Using VASP at the rev-vdW-DF2 level, we calculated the net spin moment per atom and degree of spin polarisation near the Fermi level of 7 crystals of space group P-6m2. The values are listed below. The geometries come from an earlier relaxation with PBE+D3(BJ).

\begin{tabular}{lrr}
\hline
crystal & net moment per atom (μB) & degree of spin polarisation (\%) \\
\hline
TiReSe4 & 0.021 & 4.65 \\
VReSe4 & 0.032 & 11.79 \\
VCrS4 & 0.089 & 17.63 \\
VSeS & 0.240 & 23.84 \\
VMoSe4 & 0.138 & 28.35 \\
VMoS4 & 0.114 & 31.95 \\
VBiAs2Cl2 & 0.145 & 54.75 \\
\hline
\end{tabular}

Of the crystals in the table, VBiAs2Cl2 has the highest degree of spin polarisation near the Fermi level (54.75 %) and TiReSe4 the lowest degree of spin polarisation near the Fermi level (4.65 %). As the degree of spin polarisation near the Fermi level becomes higher, the net spin moment per atom mostly becomes larger too, with some exceptions. Compare VMoS4 with VSeS: VMoS4 has the higher degree of spin polarisation near the Fermi level (31.95 % against 23.84 %) but the smaller net spin moment per atom (0.114 μB against 0.240 μB).